# Mean nearest-neighbour distance and density for crystals of three elements

The table lists 18 crystals of three elements with their mean nearest-neighbour distance and density, calculated with CHGNet 0.3.0 in the chgnet package. Mean atomic masses are taken from the formulas, not from the calculations.

```
crystal    structure  mean atomic mass (u)  mean nearest-neighbour distance (Å)  density (g/cm³)
LuOs3B2       P6/mmm                127.88                               2.3392             16.0
W3Mo5N8        P-3m1                 71.46                               2.1817             11.5
Hf3SnO8         Cmmm                 65.18                               2.1975              9.9
Hf3NbO8         Amm2                 63.03                               2.0606              9.3
MnFe3Ni4        P2/m                 57.16                               2.4918              8.4
Fe7Co4Ni3     P4/mmm                 57.34                               2.4540              8.3
ZrGaCo2      Heusler                 69.70                               2.6297              8.3
Pb2TeSe       P4/mmm                155.24                               3.1653              7.9
VMoN2          P-3m1                 43.73                               2.1032              7.7
Cd6SeS5         C2/m                 76.14                               2.7270              5.9
Zn2CdO3           Cm                 48.53                               2.0329              5.8
SnSO           P2_13                 55.59                               2.3259              5.7
Ga4AsN3        P-43m                 49.48                               2.0960              5.6
BaZrO3          I4/m                 55.31                               2.1265              5.1
Al2CdTe4         I-4                 96.68                               2.6859              4.7
ZrSi3O8         C2/m                 25.29                               1.8253              4.6
Cs4Ge3S3        Fmm2                 84.57                               2.8554              3.8
NaCrS2         P-3m1                 34.78                               2.5427              3.2
```

Crystals with a higher mean atomic mass mostly have a larger mean nearest-neighbour distance as well. Hf3NbO8 and NaCrS2 run against this. Hf3NbO8 has the higher mean atomic mass (63.03 u against 34.78 u), but its mean nearest-neighbour distance, 2.0606 Å, is smaller than the 2.5427 Å of NaCrS2. The largest mean nearest-neighbour distance in the table is found for Pb2TeSe (3.1653 Å), the smallest for ZrSi3O8 (1.8253 Å).